# Crystals of space group P-4m2 that contain thallium: formation energy and lattice parameter a

This table holds formation energy and lattice parameter a of 6 crystals of space group P-4m2 that contain thallium. None of it is measured. I calculated everything with PBE in GPAW. I took the mean atomic mass from the formula, not from the calculations.

| crystal | formation energy (eV/atom) | a (Å) | mean atomic mass (u) |
|---|---|---|---|
| ScZnTlC2 | 0.6703 | 3.9209 | 68 |
| LuZnTlC2 | 0.7692 | 4.0556 | 94 |
| YZnTlC2 | 0.8263 | 4.1431 | 77 |
| Zr2Al3Tl3 | -0.0537 | 4.3155 | 110 |
| InTlAs2 | -0.0736 | 4.4248 | 117 |
| LiTlSnSb2 | -0.0795 | 4.6645 | 115 |

LiTlSnSb2 has the largest lattice parameter a in the table, 4.6645 Å. ScZnTlC2 has the smallest, 3.9209 Å. Crystals with a higher mean atomic mass mostly have a larger lattice parameter a too. LuZnTlC2 and YZnTlC2 go against this. LuZnTlC2 has the higher mean atomic mass (94 u against 77 u), yet its lattice parameter a is smaller: 4.0556 Å against 4.1431 Å.